# Maximum zone-centre phonon frequency without LO shift and mean nearest-neighbour distance of crystals of space group F-43m

The table gives the maximum zone-centre phonon frequency without LO shift and mean nearest-neighbour distance calculated for 14 crystals of space group F-43m. The calculations were performed with MACE 0.3.16 at the MACE-MPA-0 level.

\begin{tabular}{lrr}
\hline
crystal & max. phonon at Γ, no LO shift (cm⁻¹) & mean nearest-neighbour distance (Å) \\
\hline
InAgAuPd & 139.55 & 2.86 \\
InCuAgPd & 158.16 & 2.78 \\
Fe2PtSi & 248.04 & 2.56 \\
CsRbAgBiCl6 & 263.47 & 2.96 \\
LiCdPtSn & 281.47 & 2.85 \\
CaMg4Sc & 303.76 & 3.18 \\
Li2AgSn & 321.20 & 2.85 \\
Li2GaPd & 379.29 & 2.64 \\
Li2AlPd & 406.33 & 2.64 \\
ZnIn4CuO8 & 550.55 & 2.10 \\
CaFePbBiO6 & 643.10 & 2.19 \\
KLaZrRuO6 & 771.82 & 2.17 \\
Li5PO & 845.86 & 2.10 \\
HfSiO4 & 1000.94 & 1.68 \\
\hline
\end{tabular}

The maximum zone-centre phonon frequency without LO shift ranges from 139.55 cm⁻¹ for InAgAuPd to 1000.94 cm⁻¹ for HfSiO4. Crystals with a higher maximum zone-centre phonon frequency without LO shift tend to have a smaller mean nearest-neighbour distance.

This tendency does not hold for CaMg4Sc and InCuAgPd. Although CaMg4Sc has the higher maximum zone-centre phonon frequency without LO shift of the two (303.76 cm⁻¹ against 158.16 cm⁻¹), its mean nearest-neighbour distance, 3.18 Å, is larger than that of InCuAgPd, 2.78 Å. A further exception is found for Li2AgSn and Fe2PtSi. Although the maximum zone-centre phonon frequency without LO shift of Li2AgSn is higher (321.20 cm⁻¹ against 248.04 cm⁻¹), its mean nearest-neighbour distance is larger (2.85 Å against 2.56 Å). A mean maximum zone-centre phonon frequency without LO shift of 762.45 cm⁻¹ is obtained for the 5 crystals that contain oxygen, and one of 277.92 cm⁻¹ for the remaining crystals.